### Table of mean nearest-neighbour distance and density for crystals of space group P4/mmm

For each of 11 crystals of space group P4/mmm, the table gives mean nearest-neighbour distance and density. Values are results of MACE-MPA-0 calculations carried out with MACE.

```
crystal    mean nearest-neighbour distance (Å)  density (g/cm³)
TaMo3                                     2.77             11.9
ScTaCd2O6                                 2.12              6.9
SrCaAl2O6                                 2.07              4.1
Al4CoIr                                   2.47              6.3
SrNb2O6                                   2.08              4.8
ZnNiRu2                                   2.61             10.4
GaCu6Pt                                   2.60             10.5
AlW                                       2.72             11.4
TiPt                                      2.76             12.7
CsLaNb2O7                                 2.14              5.3
HfIr                                      2.84             17.7
```

A higher density mostly goes with a larger mean nearest-neighbour distance in this set. A counterexample is ScTaCd2O6 against Al4CoIr: its density is higher (6.9 g/cm³ against 6.3 g/cm³), but its mean nearest-neighbour distance of 2.12 Å is smaller than the 2.47 Å of Al4CoIr. The results say nothing about whether every crystal listed can be produced. Some of them exist only on paper.